**Crystals of space group R-3c: band gap, mean nearest-neighbour distance and density**

This table gives band gap, mean nearest-neighbour distance and density for 10 crystals of space group R-3c. They were computed in SIESTA 5.4.2 at the PBE level.

```
crystal	band gap (eV)	mean nearest-neighbour distance (Å)	density (g/cm³)
Fe2S3	0.0	2.248	4.999
LiOsO3	0.0	1.938	8.094
Zr3O	0.0	2.281	6.628
FeCO3	0.0	1.474	3.927
NiAu2Sn3	0.0	2.751	10.370
IrF3	1.0	2.033	8.229
Rb6Br4O	1.6	3.031	3.328
K6Br4O	1.8	2.887	2.546
Cs6Br4O	1.9	3.182	3.878
ScBO3	4.2	1.540	3.381
```

Crystals with a higher density mostly have a smaller band gap. IrF3 and Fe2S3 go against this tendency. The density of IrF3 is higher (8.229 g/cm³ against 4.999 g/cm³), yet its band gap is larger: 1.0 eV against 0.0 eV. Although their densities are close (3.927 g/cm³ for FeCO3, 3.878 g/cm³ for Cs6Br4O), the band gap of FeCO3 is 0.0 eV and that of Cs6Br4O is 1.9 eV. In K6Br4O 1.8 eV, Rb6Br4O 1.6 eV, Cs6Br4O 1.9 eV, only one element changes, down its group, and the band gap rises at some steps and falls at others.